**Table of outward shift of the neighbours, maximum shift of a host atom and defect formation energy for point defects in crystals that contain zirconium**

The table below collects the outward shift of the neighbours, maximum shift of a host atom and defect formation energy for 9 point defects in crystals that contain zirconium. Every value comes from a PET-MAD-S 1.6 calculation carried out in UPET.

<table>
<tr><th>crystal</th><th>crystal structure</th><th>defect</th><th>mean outward shift of neighbours (Å)</th><th>max. shift of a host atom (Å)</th><th>defect formation energy (eV)</th></tr>
<tr><td>Zr4CN</td><td>Cmmm</td><td>N-on-C antisite, cell of 24 atoms</td><td>-0.020</td><td>0.027</td><td>-2.029</td></tr>
<tr><td>ZrHfTi2W8</td><td>P3m1</td><td>Zr-on-Ti antisite (next to 1 Hf, 3 Ti and 12 W), cell of 36 atoms</td><td>0.021</td><td>0.028</td><td>-0.322</td></tr>
<tr><td>Zr2HfN3</td><td>P-3m1</td><td>N vacancy (next to 6 Zr), cell of 23 atoms</td><td>0.028</td><td>0.029</td><td>2.990</td></tr>
<tr><td>ZrTaCN</td><td>P3m1</td><td>C-on-N antisite, cell of 36 atoms</td><td>-0.013</td><td>0.029</td><td>1.876</td></tr>
<tr><td>Zr2Al4C5</td><td>R-3m</td><td>C vacancy (next to 3 Al and 3 Zr), cell of 32 atoms</td><td>0.107</td><td>0.117</td><td>1.112</td></tr>
<tr><td>ZrHfC2</td><td>Pmmn</td><td>C vacancy (next to 4 Hf and 2 Zr), cell of 31 atoms</td><td>0.109</td><td>0.121</td><td>1.229</td></tr>
<tr><td>Zr2HfTi2N5</td><td>Cm</td><td>Zr vacancy (site 2 of 2), cell of 29 atoms</td><td>0.059</td><td>0.133</td><td>2.666</td></tr>
<tr><td>ZrPtSi</td><td>Pnma</td><td>Si-on-Pt antisite, cell of 24 atoms</td><td>-0.010</td><td>0.167</td><td>1.810</td></tr>
<tr><td>ZrRe2</td><td>P6_3/mmc</td><td>Zr vacancy, cell of 35 atoms</td><td>-0.033</td><td>0.228</td><td>3.827</td></tr>
</table>

The outward shift of the neighbours is largest for the C vacancy in ZrHfC2, with 0.109 Å, and smallest for the Zr vacancy in ZrRe2, with -0.033 Å. There is no evident connection between the defect formation energy and the outward shift of the neighbours of the crystals listed here. The defects considered here are neutral, with energies given for atoms exchanged with the pure elements.